For 9 crystals that contain magnesium, the elastic constant C44, volume per atom and band gap were calculated with PBEsol, using VASP, and the results are collected in the following table.

| crystal | structure | C44 (GPa) | volume per atom (Å³) | band gap (eV) |
|---|---|---|---|---|
| MgCd2Te3 | I-4m2 | 18 | 34.0 | 1.154 |
| SrMg2AlIn | I4mm | 30 | 26.2 | 0.000 |
| Mg2HgAs2 | P3m1 | 19 | 21.5 | 0.000 |
| MgSiP2 | I-42d | 50 | 20.7 | 1.146 |
| Li2MgCd | F-43m | 32 | 18.8 | 0.000 |
| Mg2AgPt | P4/mmm | 68 | 16.5 | 0.000 |
| MgPd | P4/mmm | 70 | 15.5 | 0.000 |
| MgSiN2 | R3m | 56 | 10.9 | 1.520 |
| MgTi2O4 | spinel | 69 | 10.7 | 0.000 |

The elastic constant C44 is highest for MgPd, at 70 GPa, and lowest for MgCd2Te3, at 18 GPa. In general, the elastic constant C44 decreases as the volume per atom increases, although the correspondence is not strict. SrMg2AlIn departs from this trend. Its volume per atom is larger than that of Mg2HgAs2 (26.2 Å³ against 21.5 Å³), yet its elastic constant C44 is higher (30 GPa against 19 GPa).